## Calculated values: mean nearest-neighbour distance, band gap and density of crystals of space group R-3m

For 13 crystals of space group R-3m, the mean nearest-neighbour distance, band gap and density were computed with HSE06 using VASP 6.6.1, and the results are given in the table.

```
crystal,mean nearest-neighbour distance (Å),band gap (eV),density (g/cm³)
MgHfN2,2.209,2.24,8.6
SrHfN2,2.340,1.17,8.6
CaHfN2,2.289,1.48,7.9
MgZrN2,2.230,2.08,5.2
AlCuO2,1.877,3.50,5.1
BaSnF6,2.079,7.51,5.0
KGaO2,2.195,4.93,4.8
CuInS2,2.262,2.19,4.4
SrZnO2,1.950,3.80,4.0
Mg2Al3GaO8,1.927,6.38,4.0
YCuS2,2.289,3.06,3.5
AlCuS2,2.216,2.55,3.5
Li4BrN,2.098,2.79,2.5
```

Crystals with a larger mean nearest-neighbour distance generally have a smaller band gap. Against this tendency, the band gap of BaSnF6 is larger than that of AlCuO2, 7.51 eV as opposed to 3.50 eV, even though BaSnF6 has the larger mean nearest-neighbour distance of the two (2.079 Å as opposed to 1.877 Å). MgHfN2 and KGaO2 have nearly the same mean nearest-neighbour distance (2.209 Å and 2.195 Å), but their band gap differs clearly: 2.24 eV against 4.93 eV.